## Volume per atom and transverse speed of sound for a set of crystals that contain oxygen

Each of the 8 crystals that contain oxygen below was calculated with MACE-MPA-0 in MACE, and the table gives the resulting volume per atom and transverse speed of sound.

| crystal | volume per atom (Å³) | transverse speed of sound (km/s) |
|---|---|---|
| InCu3O2 (Cmme) | 15.776 | 1.115 |
| Ba3Zn3AsPTeO14 (P3) | 15.369 | 2.488 |
| ScIn2Cu3O6 (C2/m) | 14.034 | 2.469 |
| Na3Y2ScO6 (C2/m) | 13.582 | 3.737 |
| ZrHfGe2O8 (C222) | 12.788 | 3.153 |
| WSnO4 (P4/mmm) | 10.759 | 3.125 |
| MnZn3O4 (Pm-3m) | 10.589 | 2.931 |
| Li8SiGeO8 (Amm2) | 9.800 | 4.414 |

Sorting by volume per atom roughly sorts by transverse speed of sound as well, but in the opposite direction. Na3Y2ScO6 and MnZn3O4 go the other way. Although the volume per atom of Na3Y2ScO6 is larger (13.582 Å³ versus 10.589 Å³), its transverse speed of sound of 3.737 km/s is higher than the 2.931 km/s found for MnZn3O4. The volume per atom ranges from 9.800 Å³ for Li8SiGeO8 up to 15.776 Å³ for InCu3O2.